## Change in volume per atom and density of states near the Fermi level for a set of point defects in crystals that contain zirconium

Below are 14 point defects in crystals that contain zirconium with their change in volume per atom and density of states near the Fermi level. I computed every value in the unnamed code at the r2SCAN+D3(BJ) level.

| crystal | crystal structure | defect | change in volume (%) | DOS within 0.4 eV of the Fermi level (states/eV per atom) |
|---|---|---|---|---|
| Zr2HfTe2Se2S2 | C2 | Ti-doped, cell of 27 atoms | -1.5 | 0.116 |
| ZrSnSe2S2 | P2/m | Bi-doped, cell of 24 atoms | 0.8 | 0.172 |
| ZrHfTe2Se2 | P3m1 | As-doped, cell of 24 atoms | -1.1 | 0.187 |
| Zr3PtTe4S4 | Pm | Br-doped, cell of 24 atoms | 1.5 | 0.215 |
| ZrTiSe4 | P2/m | Sb-doped, cell of 24 atoms | -0.5 | 0.264 |
| ZrTe2 | CdI2 type | Cl-doped, cell of 27 atoms | -0.7 | 0.264 |
| Zr2Hf2NbN5 | R3m | P-doped, cell of 40 atoms | 2.6 | 0.300 |
| ZrHf3Nb4N8 | P-6m2 | O-doped, cell of 32 atoms | 0.2 | 0.345 |
| ZrSnTe4 | P-3m1 | Bi-doped, cell of 24 atoms | 1.3 | 0.367 |
| Zr2Ti3N5 | R-3m | Sn-doped, cell of 40 atoms | 1.7 | 0.393 |
| Zr3TiTe7Se | P3m1 | I-doped, cell of 36 atoms | 0.7 | 0.411 |
| ZrMo3Te8 | Pm | Bi-doped, cell of 24 atoms | 0.5 | 0.470 |
| ZrHfC | Pmn2_1 | W-doped, cell of 24 atoms | -1.9 | 0.522 |
| Zr3Te2 | I4/mmm | Br-doped, cell of 25 atoms | -0.7 | 0.558 |

In this table Br-doped Zr3Te2 reaches the highest density of states near the Fermi level, 0.558 states/eV per atom, while Ti-doped Zr2HfTe2Se2S2 has the lowest density of states near the Fermi level, 0.116 states/eV per atom. Knowing the change in volume per atom of a crystal in this table tells little about its density of states near the Fermi level.